Calculated ionisation energy and minimum direct gap of films with (001) faces

This table contains 18 films with (001) faces. Their ionisation energy and minimum direct gap were computed with PBE0@PBE in GPAW. Relaxation of the crystal structures had been carried out with PBE before these calculations.

```
crystal        crystal structure                    film  ionisation energy (eV)  minimum direct gap (eV)
KNaTe(001)                  Pnma                   9.4 Å                   4.407                     3.17
SiGe(001)                   C2/m        10.2 Å, H-capped                   5.543                     2.68
RuTe2(001)                  Pa-3                   6.5 Å                   5.700                     1.62
Ta3N5(001)                  Cmcm                  20.7 Å                   5.833                     3.24
BiS2(001)                   C2/m                  22.0 Å                   5.842                     2.71
CdSe2(001)                  Pa-3                   6.7 Å                   5.947                     2.59
NaLuO2(001)             I4_1/amd                   7.5 Å                   6.161                     5.12
K3BrCl2(001)                Immm                  13.8 Å                   7.078                     6.18
Mg3Zn2O5(001)               Immm                  15.1 Å                   7.559                     3.62
Li2CO3(001)                 C2/c                   5.8 Å                   7.829                     7.51
KF(001)                rock salt                  13.5 Å                   8.178                     7.78
Ge3SO5(001)                    –  11 Å, S at the surface                   8.189                     3.56
NbInO4(001)                 P2/c                   5.2 Å                   8.597                     5.23
SrMoO4(001)               I4_1/a                   9.1 Å                   8.800                     6.24
GeO2(001)                   Pbcn                   9.7 Å                   9.312                     4.74
SiGeO4(001)                 P2_1                   7.1 Å                   9.906                     5.37
AlPO4(001)                  P2_1                   4.5 Å                  10.007                     8.15
MgF2(001)                   Pa-3                  10.0 Å                  10.491                     8.44
```

In most cases, the ionisation energy is higher where the minimum direct gap is larger. An exception is formed by Li2CO3(001) and GeO2(001): Li2CO3(001) has the larger minimum direct gap (7.51 eV against 4.74 eV), yet its ionisation energy is lower (7.829 eV against 9.312 eV). A similar exception is presented by K3BrCl2(001) in comparison with Ge3SO5(001). Although a larger minimum direct gap is computed for K3BrCl2(001) (6.18 eV, against 3.56 eV for Ge3SO5(001)), an ionisation energy of 7.078 eV is obtained, which is lower than the value of 8.189 eV for Ge3SO5(001). Among the crystals listed, MgF2(001) has the largest minimum direct gap, at 8.44 eV, and RuTe2(001) the smallest, at 1.62 eV.